Below are the bulk modulus, longitudinal speed of sound and Young's modulus of 16 crystals of space group P1, each calculated with PET-OMat-S using UPET.

```
crystal,bulk modulus (GPa),longitudinal speed of sound (km/s),Young's modulus (GPa)
Al3In2BN6,182.51,8.1,273.76
Al3Co8Si5,193.82,7.3,271.69
Zr3WO8,197.70,6.8,232.03
Zr2HfSi3N8,152.74,6.8,191.56
MgZn3Ge2Sn2N8,136.64,6.4,188.70
Mg4SiGeSn2N8,133.58,7.3,188.66
Si3Ge2Sn2PbC4,88.20,4.9,98.30
Al3Ga2In3As2P6,67.19,5.4,95.28
Mg7Zn2CdSe4S6,51.71,5.0,52.44
Cd2GeSnAs4,45.78,3.7,49.96
Li4SiGeS6,33.87,5.1,43.63
Ag4SiGeS6,50.26,4.0,42.40
In4TeSeS4,58.42,3.9,42.28
GeSnTeSe,29.04,2.9,38.20
CdAg2HgAs2S6,26.66,2.9,34.00
Na6B2Se5S,15.09,3.1,24.87
```

Where the bulk modulus is higher, the Young's modulus is usually higher too. I note an exception in In4TeSeS4 and Cd2GeSnAs4. The bulk modulus is 58.42 GPa for In4TeSeS4 and 45.78 GPa for Cd2GeSnAs4, and the Young's modulus is 42.28 GPa and 49.96 GPa, so the Young's modulus of In4TeSeS4 is lower. A second exception: Zr3WO8 has the higher bulk modulus (197.70 GPa against 182.51 GPa for Al3In2BN6), yet its Young's modulus is lower (232.03 GPa against 273.76 GPa).